We calculated minimum optical phonon frequency, bulk modulus and Young's modulus for 9 crystals of space group Amm2 with MACE-MPA-0 in MACE, and the results are collected in the table below.

```
crystal,min. optical phonon at Γ (cm⁻¹),bulk modulus (GPa),Young's modulus (GPa)
Fe3Ni2Re3,88,224.72,239.0
Mg10AlAs,35,43.58,28.0
Ni3Ag3Sn2,44,98.68,75.0
FeCoP,62,197.88,234.0
Ti4Cr4CN7,48,176.53,226.0
Li4Ru3MoP4,69,67.14,80.9
Ti4Ta4CN7,36,271.17,318.6
Zn3Ni10Si3,72,166.06,168.1
La2YScO6,81,124.28,130.2
```

In most cases a higher bulk modulus goes along with a higher Young's modulus. Ni3Ag3Sn2 goes against this: its bulk modulus is higher than that of Li4Ru3MoP4 (98.68 GPa against 67.14 GPa), yet its Young's modulus is lower (75.0 GPa against 80.9 GPa). The highest Young's modulus in the table belongs to Ti4Ta4CN7, at 318.6 GPa, and the lowest to Mg10AlAs, at 28.0 GPa.